## Screening results: change in volume per atom and distance to the site's neighbours for point defects in crystals that contain oxygen

The table below lists the change in volume per atom and distance to the site's neighbours of 10 point defects in crystals that contain oxygen, all calculated with PBE in VASP 6.6.1.

```
crystal    crystal structure                                        defect  change in volume (%)  mean distance to neighbours (Å)
CaMoO4                I4_1/a                                       12.5% N                  1.32                           1.8393
ZnSnO3                   R32                     N-doped, cell of 40 atoms                  0.22                           2.1728
SrTiO3      cubic perovskite                    Cd-doped, cell of 40 atoms                 -0.55                           2.7758
Ba2HfTiO6             P4/mmm                     V-doped, cell of 40 atoms                 -0.45                           2.0043
BaSnO3      cubic perovskite                                       12.5% K                 -0.13                           3.0133
ReO3               ReO3 type                                      12.5% Ta                  1.22                           1.9537
HfTiGe2O8              I-4m2                    Al-doped, cell of 24 atoms                 -0.25                           1.7779
La2O3                  P-3m1                    As-doped, cell of 30 atoms                  9.30                           3.0831
RuWO4                   Cmmm  25% N, −2% biaxial strain in the (010) plane                  0.15                           1.9229
SiO2                      C2                                        25% Ag                 -3.31                           1.9866
```

The change in volume per atom does not follow the distance to the site's neighbours in any obvious way here. At the top of the range, the change in volume per atom of As-doped La2O3 is largest, at 9.30 %. At the bottom sits SiO2 with 25% Ag, with -3.31 %.